Crystals of three elements and their calculated minimum direct gaps

For 11 crystals of three elements, the minimum direct gaps given here were obtained from HSE06+D3(BJ) calculations carried out with VASP. The geometries were taken from an earlier relaxation with PBE+D3(BJ). The column of mean atomic masses is taken from the formulas and does not come from the calculations.

```
crystal,minimum direct gap (eV),mean atomic mass (u)
SbAsF6 (Pm),6.359,38.83
MgZnBr4 (P2/m),4.688,68.22
Al3B5N8 (Pm),3.245,15.44
CdSn5O6 (Cm),1.907,66.83
Sb4Se3S3 (Pm),1.530,82.01
CuAsBr4 (C2/m),1.486,76.35
Zn2AsI (R3m),1.184,83.15
Ga3InTe4 (P3m1),0.906,104.30
Cd2AsI (R3m),0.536,106.66
Bi3SbTe6 (Cm),0.437,151.43
BiSbTe3 (R3m),0.315,142.71
```

The mean atomic mass and the minimum direct gap tend to move in opposite directions: where the mean atomic mass is higher, the minimum direct gap is mostly smaller. SbAsF6 and Al3B5N8 go against this: SbAsF6 has the higher mean atomic mass of the two (38.83 u against 15.44 u), yet its minimum direct gap is larger (6.359 eV against 3.245 eV).

The minimum direct gap is largest for SbAsF6, at 6.359 eV, and smallest for BiSbTe3, at 0.315 eV. Averaged over the 3 entries that contain tellurium, the minimum direct gap is 0.553 eV, compared with 2.617 eV for the rest.